## Computed mean nearest-neighbour distance and band gap of crystals that contain aluminium

Here we have 8 crystals that contain aluminium, and for each of them the mean nearest-neighbour distance and band gap as calculated with PBE. The calculations were run in the unnamed plane-wave code. Band gaps calculated with PBE are usually smaller than measured ones.

```
crystal        structure  mean nearest-neighbour distance (Å)  band gap (eV)
AlBSbP              P3m1                               2.1706            0.7
La3YAl4O12         Im-3m                               2.0499            3.3
AlInO3               R3c                               1.9503            2.3
AlGa2In2As2P3         Cm                               2.4457            0.7
AlInFe2Co4          R-3m                               2.4404            0.0
CaAl2Ga2O7           P-1                               1.8286            3.2
Al5In3Au4          P-42m                               2.6696            0.0
AlIn5Sb4As2           Pm                               2.7057            0.0
```

The mean nearest-neighbour distance spans from 1.8286 Å for CaAl2Ga2O7 up to 2.7057 Å for AlIn5Sb4As2. There is an inverse tendency here: a larger band gap usually comes with a smaller mean nearest-neighbour distance. One exception is La3YAl4O12 compared with AlInO3. Although the band gap of La3YAl4O12 is larger, at 3.3 eV against 2.3 eV, its mean nearest-neighbour distance of 2.0499 Å is larger than the 1.9503 Å of AlInO3.